The maximum shift of a host atom, outward shift of the neighbours and defect formation energy of 11 point defects in crystals that contain nickel were determined by PBEsol calculations in VASP 6.6.1 and are presented below.

| crystal | crystal structure | defect | max. shift of a host atom (Å) | mean outward shift of neighbours (Å) | defect formation energy (eV) |
|---|---|---|---|---|---|
| Co2NiS4 | spinel | Ni-on-S antisite, cell of 28 atoms | 0.22 | 0.120 | 3.340 |
| CoNiSi4 | P4/mmm | Co vacancy, −2% biaxial strain in the (001) plane, cell of 23 atoms | 0.05 | -0.051 | 3.088 |
| V2CoNiSi2 | R3m | V-on-Si antisite (next to 1 Co and 3 Ni), cell of 24 atoms | 0.11 | 0.083 | 2.555 |
| NiPdSi4 | R-3m | Si-on-Pd antisite, cell of 24 atoms | 0.03 | 0.009 | 1.908 |
| TiNiSi4 | R-3m | Ti-on-Si antisite (7-fold site), cell of 24 atoms | 0.38 | 0.065 | 1.741 |
| CoNiPt | P3m1 | Ni vacancy, cell of 26 atoms | 0.03 | -0.010 | 1.721 |
| NiTeSe | P3m1 | Se vacancy, cell of 26 atoms | 0.22 | 0.189 | 1.426 |
| YNi2B2C | I4/mmm | C vacancy, cell of 29 atoms | 0.10 | 0.103 | 0.752 |
| FeNi3 | Cu3Au type | Fe-on-Ni antisite, cell of 32 atoms | 0.01 | 0.005 | 0.527 |
| KNi2Se2 | I4/mmm | Ni vacancy, cell of 24 atoms | 0.04 | -0.020 | 0.372 |
| NiF2 | rutile | Ni vacancy, cell of 23 atoms | 0.15 | 0.124 | -2.365 |

Among the crystals considered, the Se vacancy in NiTeSe has the largest outward shift of the neighbours (0.189 Å), while the Co vacancy in CoNiSi4 has the smallest (-0.051 Å). With some exceptions, the crystals with a larger outward shift of the neighbours also show a larger maximum shift of a host atom. This tendency is not without exceptions. Although the Fe-on-Ni antisite in FeNi3 has the larger outward shift of the neighbours (0.005 Å against -0.051 Å for the Co vacancy in CoNiSi4), its maximum shift of a host atom of 0.01 Å is smaller than that of the Co vacancy in CoNiSi4, 0.05 Å.